**Crystals of two elements: calculated minimum direct gaps**

Listed below are 7 crystals of two elements together with their minimum direct gaps, as calculated with mBJ in VASP. All structures were first relaxed with PBEsol and then used as they were. Only the mean atomic mass is not a calculated quantity here. It is determined by the chemical formula.

```
crystal,structure,minimum direct gap (eV),mean atomic mass (u)
CO2,C2,9.67,14.67
SiO2,Pna2_1,8.73,20.03
TiO2,Pbcn,3.54,26.62
CoF2,rutile,5.93,32.31
Si7Pb,Cm,0.41,50.47
Zn3P2,P4_2/nmc,1.27,51.62
PtS,P4_2/mmc,0.89,113.57
```

In this set, no crystal exceeds CO2 in minimum direct gap (9.67 eV), and none falls below Si7Pb (0.41 eV). As a rule, crystals with a larger minimum direct gap tend to have a lower mean atomic mass, though the tendency is not strict. A counterexample is provided by CoF2 and TiO2. With a minimum direct gap of 5.93 eV, CoF2 lies above TiO2 at 3.54 eV, but its mean atomic mass, at 32.31 u, is higher than the 26.62 u found for TiO2.